## Exercise: effective electron mass and mean nearest-neighbour distance across crystals that contain iodine

Consider 13 crystals that contain iodine. For each of them, effective electron mass and mean nearest-neighbour distance were calculated with PBE+D3(BJ), using Quantum ESPRESSO, and the results are collected in the table.

```
crystal    structure  electron mass (mₑ)  mean nearest-neighbour distance (Å)
BiIO            Pnma                0.46                               2.5421
BiSeI           Pnma                0.26                               2.9214
BiSI            Pnma                0.32                               2.8281
Sb2Te2ICl       P3m1                0.19                               2.9904
PbI2            R-3m                0.34                               3.2371
RbI        rock salt                0.34                               3.6604
BiI3             P-3                0.51                               3.0882
AsI3             R-3                0.47                               2.8325
CaPb2I6         P3m1                0.35                               3.1990
PbI2       CdI2 type                0.32                               3.2373
LiAuICl         Pmm2                0.28                               2.5105
BiIO          P4/nmm                0.27                               2.6947
In2SbI        P6_3mc                0.38                               2.9307
```

No clear connection between effective electron mass and mean nearest-neighbour distance can be read from these values. At the top of the range stands BiI3, with an effective electron mass of 0.51 mₑ. At the bottom stands Sb2Te2ICl, with 0.19 mₑ.